For 11 crystals of three elements, the table shows the minimum direct gaps. These were obtained from B3LYP calculations in the unnamed plane-wave code. The geometry of each crystal was relaxed beforehand, using PBEsol. The column with the mean atomic mass is not a computed result. It is derived from the formula.

| crystal | mean atomic mass (u) | minimum direct gap (eV) |
|---|---|---|
| In4As3P (Amm2) | 89 | 0.9 |
| NaAgSe (P4/nmm) | 70 | 1.4 |
| BiVO4 (P4/nbm) | 54 | 2.6 |
| Al4As3P (Amm2) | 45 | 2.8 |
| CsNaSe (P4/nmm) | 78 | 2.8 |
| HfGe2N4 (Cc) | 54 | 3.1 |
| TiSi3O8 (Cmmm) | 22 | 3.9 |
| GaAlN2 (R-3m) | 31 | 4.5 |
| ScGaN2 (R-3m) | 36 | 4.6 |
| ZrSi3O8 (Cmmm) | 25 | 5.1 |
| GaPO4 (C222_1) | 27 | 6.8 |

Of all crystals in the table, GaPO4 has the largest minimum direct gap, at 6.8 eV. The smallest minimum direct gap belongs to In4As3P, at 0.9 eV. Most crystals with a higher mean atomic mass have a smaller minimum direct gap. The rule is not strict.

ScGaN2 does not fit the pattern when set beside TiSi3O8. Its mean atomic mass is higher (36 u against 22 u). Its minimum direct gap is larger (4.6 eV against 3.9 eV). The minimum direct gap averages 5.3 eV over the 3 crystals that contain gallium. Over the rest it averages 2.8 eV.